For 12 crystals of space group P-6 that contain nitrogen, we calculated the elastic constant C11, elastic constant C44, elastic constant C13 and formation energy with MACE-MPA-0, using MACE. The results are collected in the table below.

```
crystal     C11 (GPa)  C44 (GPa)  C13 (GPa)  formation energy (eV/atom)
Ta2NbN3        485.78      96.04     266.44                       -1.01
TaCrWN3        228.87      70.91     224.64                       -0.41
TiTaWN3        346.02      93.16     208.12                       -0.88
Ta2MoN3        380.23      83.37     205.51                       -0.74
TaMoN2         348.33      85.28     182.70                       -0.59
HfTa2N3        375.20      98.09     161.94                       -1.19
Ta2VN3         329.50      76.50     149.91                       -0.92
Hf2Ti3CrN6     332.99      76.69      93.38                       -1.22
Hf3Si3N8       166.26      23.80      91.55                       -1.23
Ti3Si3N8       164.75      42.74      76.23                       -1.14
Zr3Si3N8       107.13      19.71      72.09                       -1.10
Hf3Sn3P5N3      85.78      18.25      48.76                       -0.31
```

Among these crystals, HfTa2N3 has the highest elastic constant C44, 98.09 GPa, and Hf3Sn3P5N3 the lowest, 18.25 GPa. The elastic constant C11 and the elastic constant C44 broadly rise together: a higher elastic constant C11 usually goes with a higher elastic constant C44. Ta2MoN3 runs against this trend. Its elastic constant C11 is higher than that of TiTaWN3 (380.23 GPa against 346.02 GPa), yet its elastic constant C44 is lower (83.37 GPa against 93.16 GPa). Along Ti3Si3N8 42.74 GPa, Zr3Si3N8 19.71 GPa, Hf3Si3N8 23.80 GPa, where a single element moves down its group, the elastic constant C44 neither rises nor falls consistently. The 7 crystals that contain tantalum have a mean elastic constant C44 of 86.19 GPa, the others one of 36.24 GPa. The calculations say nothing about whether all of these crystals can be made, and several of them exist so far only on paper.